Computed values of elastic constant C44, volume per atom and elastic constant C12 for crystals that contain bismuth

In the following table I have gathered the elastic constant C44, volume per atom and elastic constant C12 of 13 crystals that contain bismuth, which were obtained from PBE+D3(BJ) calculations carried out in the unnamed code.

| crystal | structure | C44 (GPa) | volume per atom (Å³) | C12 (GPa) |
|---|---|---|---|---|
| LaBiI2O2 | P4mm | 14 | 25.079 | 33.49 |
| YBiS2O | P4/nmm | 14 | 21.070 | 63.70 |
| Bi2Te2O | R-3m | 21 | 26.751 | 43.61 |
| BiSbS3 | R3m | 24 | 24.570 | 27.50 |
| TiBiO3 | R-3 | 24 | 13.542 | 32.83 |
| Bi2Te2S | R-3m | 27 | 30.636 | 20.84 |
| BiSbSe2S | R3m | 28 | 26.317 | 26.53 |
| Bi2Te2Se | R-3m | 30 | 31.736 | 19.54 |
| BiSbTe2S | R3m | 34 | 29.669 | 26.03 |
| BiAsTe2Se | R3m | 35 | 28.385 | 20.66 |
| Bi3Te2Se | P-3m1 | 35 | 32.129 | 22.29 |
| BiPTe2Se | R3m | 36 | 27.064 | 19.88 |
| BiSbTe3 | R3m | 36 | 32.562 | 18.38 |

The elastic constant C12 ranges from 18.38 GPa for BiSbTe3, which has the lowest elastic constant C12, up to 63.70 GPa for YBiS2O, which has the highest elastic constant C12. The elastic constant C12 and the elastic constant C44 appear to be inversely linked, since a higher elastic constant C12 generally comes with a lower elastic constant C44 in this set. One exception can be seen when comparing Bi3Te2Se with Bi2Te2Se. Although Bi3Te2Se has the higher elastic constant C12 (22.29 GPa against 19.54 GPa), its elastic constant C44 of 35 GPa is higher than that of Bi2Te2Se, which is 30 GPa.